Using Quantum ESPRESSO 7.5 with rev-vdW-DF2, the isotopically pure lattice thermal conductivity at 300 K and volume per atom were calculated for 6 crystals that contain selenium, and the results are gathered in the table.

| crystal | structure | lattice thermal conductivity at 300 K, single isotopes (W/(m K)) | volume per atom (Å³) |
|---|---|---|---|
| InSe | P-6m2 | 6.49 | 29.9 |
| InSe | R3m | 6.98 | 29.9 |
| HfSe2 | CdI2 type | 7.72 | 24.9 |
| HfSeS | P3m1 | 10.09 | 23.5 |
| MoSe2 | P6_3/mmc | 33.51 | 20.5 |
| BSe | P-3m1 | 140.24 | 16.4 |

In this set the isotopically pure lattice thermal conductivity at 300 K and the volume per atom pull in opposite directions: where the isotopically pure lattice thermal conductivity at 300 K is higher, the volume per atom is mostly smaller. At one end of the range sits BSe, with an isotopically pure lattice thermal conductivity at 300 K of 140.24 W/(m K). At the other end is InSe (P-6m2), with 6.49 W/(m K).